Computed mean nearest-neighbour distance and density for crystals that contain iron

This table brings together 11 crystals that contain iron and their mean nearest-neighbour distance and density. The numbers come from LAK calculations run in VASP. Unlike the other columns, the mean atomic mass needs no calculation: it comes straight from the formula.

| crystal | mean nearest-neighbour distance (Å) | density (g/cm³) | mean atomic mass (u) |
|---|---|---|---|
| NaMnFeO4 (Imma) | 1.974 | 4.2 | 28 |
| LaFeO3 (cubic perovskite) | 2.142 | 6.5 | 49 |
| FeAs2 (Pnnm) | 2.392 | 7.3 | 69 |
| FeCo (WC type) | 2.430 | 9.2 | 57 |
| FeNi2Pt (C2/m) | 2.566 | 11.8 | 92 |
| Fe3Ni2Pt (P4/mmm) | 2.573 | 10.4 | 80 |
| TiFe (CsCl type) | 2.586 | 6.5 | 52 |
| Fe2NiSn (F-43m) | 2.643 | 8.4 | 72 |
| FePt3 (Cu3Au type) | 2.789 | 17.4 | 160 |
| FePd3 (Cu3Au type) | 2.797 | 10.1 | 94 |
| Y3Sc3FeSb2 (Amm2) | 2.917 | 5.1 | 78 |

On the whole, crystals with a larger mean nearest-neighbour distance also have a higher mean atomic mass, though not every pair follows this. Not all crystals follow this pattern. The mean nearest-neighbour distance is larger for Fe2NiSn (2.643 Å) than for FeNi2Pt (2.566 Å), whereas the mean atomic mass of Fe2NiSn (72 u) is lower than that of FeNi2Pt (92 u). TiFe and FeAs2 also go against the trend: TiFe has the larger mean nearest-neighbour distance (2.586 Å against 2.392 Å), yet its mean atomic mass of 52 u is lower than the 69 u of FeAs2. Looking down the mean nearest-neighbour distance column, the largest value belongs to Y3Sc3FeSb2 (2.917 Å) and the smallest to NaMnFeO4 (1.974 Å). The mean nearest-neighbour distance of FePt3, 2.789 Å, is very close to that of FePd3, 2.797 Å. Their mean atomic mass is not: 160 u for FePt3 and 94 u for FePd3.